# Band gaps of crystals that contain chlorine

We calculated the band gaps of 8 crystals that contain chlorine with rSCAN, running the calculations in Quantum ESPRESSO 7.5. The table gathers the results. The geometry of each crystal comes from an earlier relaxation with PBE, a separate method. The mean atomic mass was not calculated in the usual sense. You can get it from the formula alone.

```
crystal     structure  band gap (eV)  mean atomic mass (u)
CuCl         wurtzite          1.033                 49.50
LiAuCl2          P3m1          1.483                 68.70
Cs2CdCl4       I4/mmm          3.591                 74.29
CsSrICl2         P4mm          4.925                 83.67
Cs3RbCl4       P4/mmm          5.496                 78.25
Cs3RbCl4         Cmmm          5.515                 78.25
CsSrCl3            P1          5.526                 65.38
Cs2LiLaCl6      Fm-3m          5.537                 62.44
```

The largest band gap belongs to Cs2LiLaCl6 (5.537 eV), the smallest to CuCl (1.033 eV). It is worth checking whether mean atomic mass and band gap are related. In this table they show no clear connection.